Calculated volume per atom, density and minimum direct gap of crystals that contain bismuth

In this round I calculated volume per atom, density and minimum direct gap for 10 crystals that contain bismuth using GPAW with LDA, and I list the values here. Mean atomic masses follow from the formulas alone. They are not output of the calculations.

| crystal | structure | volume per atom (Å³) | density (g/cm³) | minimum direct gap (eV) | mean atomic mass (u) |
|---|---|---|---|---|---|
| GaBiSO6 | P312 | 11.1 | 6.8 | 2.431 | 45.20 |
| GaBiTeO6 | P312 | 12.5 | 7.4 | 2.450 | 55.81 |
| LuBi2ClO4 | P4/mmm | 15.4 | 9.3 | 1.467 | 86.55 |
| CuBiPCl | P3m1 | 20.4 | 6.9 | 0.997 | 84.74 |
| KBiS2 | R-3m | 25.5 | 5.1 | 1.610 | 78.05 |
| Bi2Se3 | Pnma | 26.4 | 8.2 | 0.844 | 130.97 |
| RbBiS2 | R-3m | 27.0 | 5.5 | 1.587 | 89.64 |
| BiSeI | Pnma | 30.4 | 7.5 | 1.373 | 138.28 |
| BaLiBi | P-6m2 | 31.4 | 6.2 | 0.318 | 117.75 |
| YBiTe3 | R3m | 31.9 | 7.1 | 0.866 | 136.14 |

YBiTe3 comes out with the largest volume per atom in the table, 31.9 Å³, while the smallest volume per atom, 11.1 Å³, belongs to GaBiSO6. I see a general tendency for a higher mean atomic mass to go with a larger volume per atom. The trend does not hold for LuBi2ClO4 and KBiS2. Although the mean atomic mass of LuBi2ClO4 is higher (86.55 u compared with 78.05 u), its volume per atom of 15.4 Å³ is smaller than the 25.5 Å³ of KBiS2. Among the crystals that contain oxygen, 3 in all, the volume per atom averages 13.0 Å³, against 27.6 Å³ for the others. With LDA, the calculated volumes tend to be slightly smaller than measured, so the densities come out slightly too high. Whether all of these crystals can actually be made is not shown by calculations like these, and some of them exist only on paper.